The table lists the minimum direct gap and effective electron mass of 7 crystals that contain hafnium. The values were calculated with PBEsol+U in VASP 6.6.1. Structure relaxation was done earlier, with PBEsol. The mean atomic mass is not a calculated result. It follows from the chemical formula.

\begin{tabular}{lrrrr}
\hline
crystal & structure & minimum direct gap (eV) & mean atomic mass (u) & electron mass (mₑ) \\
\hline
Ba2HfPbO6 & P4/mmm & 0.86 & 75.6 & 0.19 \\
HfGeO4 & P-4m2 & 1.05 & 52.5 & 0.24 \\
SrCaHf2O6 & P4/mmm & 3.95 & 58.1 & 0.48 \\
Sr2HfTiO6 & Pmm2 & 3.15 & 49.8 & 1.63 \\
HfO2 & P4\_2/mnm & 3.84 & 70.2 & 0.73 \\
Zr2HfTiS8 & P-42m & 0.67 & 55.4 & 0.28 \\
Zr2HfTiSe8 & P-42m & 0.30 & 86.7 & 0.19 \\
\hline
\end{tabular}

The smallest minimum direct gap is found for Zr2HfTiSe8, with 0.30 eV. The largest is found for SrCaHf2O6, with 3.95 eV. Crystals with a larger minimum direct gap mostly have a larger effective electron mass as well. SrCaHf2O6 and Sr2HfTiO6 are an exception. SrCaHf2O6 has the larger minimum direct gap (3.95 eV against 3.15 eV). Yet its effective electron mass is smaller, at 0.48 mₑ against 1.63 mₑ.